For 10 crystals of space group Pm-3m that contain selenium, the table gives the minimum optical phonon frequency, lattice parameter a and maximum zone-centre phonon frequency without LO shift as calculated with MACE-MPA-0 in MACE. We take the mean atomic mass from the formula, so it does not depend on the calculations.

| crystal | min. optical phonon at Γ (cm⁻¹) | mean atomic mass (u) | a (Å) | max. phonon at Γ, no LO shift (cm⁻¹) |
|---|---|---|---|---|
| Ge4Se3S | -127.02 | 70 | 5.616 | 99 |
| Li8Se3O | -176.23 | 26 | 5.718 | 479 |
| Pb4SeS3 | -35.47 | 125 | 6.077 | 100 |
| Sr4SeS3 | 70.24 | 66 | 6.126 | 179 |
| Ca4Te3Se | 56.41 | 78 | 6.302 | 166 |
| Ba4Se3O | -141.46 | 100 | 6.487 | 136 |
| Ba3GeSe4 | -163.17 | 100 | 6.491 | 131 |
| Sr4Te3Se | 55.68 | 102 | 6.625 | 128 |
| Ba4TeSe3 | 45.40 | 114 | 6.780 | 122 |
| Ba4Te3Se | 40.12 | 126 | 6.989 | 101 |

A higher mean atomic mass largely goes together with a larger lattice parameter a, though not for every pair of crystals. The tendency does not hold for Pb4SeS3 and Ba3GeSe4. With a mean atomic mass of 125 u, Pb4SeS3 exceeds Ba3GeSe4 (100 u) in this respect, but its lattice parameter a of 6.077 Å is smaller than that of Ba3GeSe4, which is 6.491 Å. We mark imaginary frequencies with a minus sign in the phonon table. Their presence shows that this form of the structure is not stable.